For 12 crystals of space group P-3m1 that contain carbon, the density and density of states near the Fermi level were calculated with PBEsol, using GPAW, and are collected in the following table.

| crystal | density (g/cm³) | DOS within 0.2 eV of the Fermi level (states/eV per atom) |
|---|---|---|
| TiMoC2 | 6.665 | 0.510 |
| TaCrAlC | 8.983 | 0.479 |
| Ti4Al2CN | 4.240 | 0.446 |
| Zr4Al2CN | 5.598 | 0.377 |
| Ta2WC3 | 15.033 | 0.369 |
| Hf4Al2CN | 10.361 | 0.352 |
| HfTaAlC | 10.866 | 0.311 |
| TiNbAlC | 5.335 | 0.305 |
| Zr2HfCN2 | 9.258 | 0.288 |
| Si3C | 2.748 | 0.211 |
| LiInB2C2 | 4.683 | 0.198 |
| InCuB2C2 | 6.126 | 0.184 |

No clear tendency is found when the density of states near the Fermi level is compared with the density in this set. When one element is exchanged for heavier members of the same group, as in Ti4Al2CN 4.240 g/cm³, Zr4Al2CN 5.598 g/cm³, Hf4Al2CN 10.361 g/cm³, the density rises at each step.